This table lists the mean nearest-neighbour distance, formation energy and maximum zone-centre phonon frequency without LO shift of 19 crystals of three elements, calculated with PET-OMat-S in UPET 0.3.1.

<table>
<tr><th>crystal</th><th>structure</th><th>mean nearest-neighbour distance (Å)</th><th>formation energy (eV/atom)</th><th>max. phonon at Γ, no LO shift (cm⁻¹)</th></tr>
<tr><td>Au3SnSb</td><td>P2/m</td><td>2.829</td><td>−0.08</td><td>140.0</td></tr>
<tr><td>MnPtTe2</td><td>P-3m1</td><td>2.832</td><td>−0.17</td><td>159.3</td></tr>
<tr><td>Ga5Sb4As</td><td>Cm</td><td>2.614</td><td>−0.17</td><td>231.5</td></tr>
<tr><td>Hg3SeS2</td><td>I-4m2</td><td>2.623</td><td>−0.14</td><td>236.9</td></tr>
<tr><td>Co2NiPt</td><td>Pmmm</td><td>2.465</td><td>−0.05</td><td>238.3</td></tr>
<tr><td>Fe3Co8Pd</td><td>P2/m</td><td>2.476</td><td>0.02</td><td>273.9</td></tr>
<tr><td>FeCo2Ni</td><td>R-3m</td><td>2.493</td><td>0.03</td><td>274.1</td></tr>
<tr><td>AlNiCu2</td><td>P4/mmm</td><td>2.522</td><td>−0.30</td><td>306.7</td></tr>
<tr><td>Ti3Co4Pt</td><td>R-3m</td><td>2.433</td><td>−0.46</td><td>309.8</td></tr>
<tr><td>Ba2SrSi6</td><td>P-3m1</td><td>2.719</td><td>−0.34</td><td>403.9</td></tr>
<tr><td>NiRuSi2</td><td>P2_1</td><td>2.374</td><td>−0.59</td><td>431.1</td></tr>
<tr><td>YAl2P</td><td>P6_222</td><td>2.572</td><td>−0.33</td><td>445.9</td></tr>
<tr><td>Co2BrN</td><td>P3m1</td><td>1.981</td><td>0.16</td><td>568.1</td></tr>
<tr><td>NbCr4N5</td><td>Immm</td><td>2.053</td><td>−0.54</td><td>583.4</td></tr>
<tr><td>Ti5Nb2N7</td><td>C2/m</td><td>2.119</td><td>−1.54</td><td>595.7</td></tr>
<tr><td>Ga2CS</td><td>R3m</td><td>2.086</td><td>−0.05</td><td>598.6</td></tr>
<tr><td>WMoN2</td><td>Pnnm</td><td>2.186</td><td>−0.38</td><td>608.4</td></tr>
<tr><td>Zr3V3C4</td><td>P3m1</td><td>2.142</td><td>−0.45</td><td>623.9</td></tr>
<tr><td>FeAuB8</td><td>C2/m</td><td>1.774</td><td>0.31</td><td>1076.7</td></tr>
</table>

FeAuB8 shows the highest formation energy in the set, 0.31 eV/atom, while Ti5Nb2N7 shows the lowest, −1.54 eV/atom. The maximum zone-centre phonon frequency without LO shift does not follow the formation energy in any evident way within this set. The mean formation energy is 0.12 eV/atom for the 3 crystals that contain iron and −0.34 eV/atom for the rest of the table.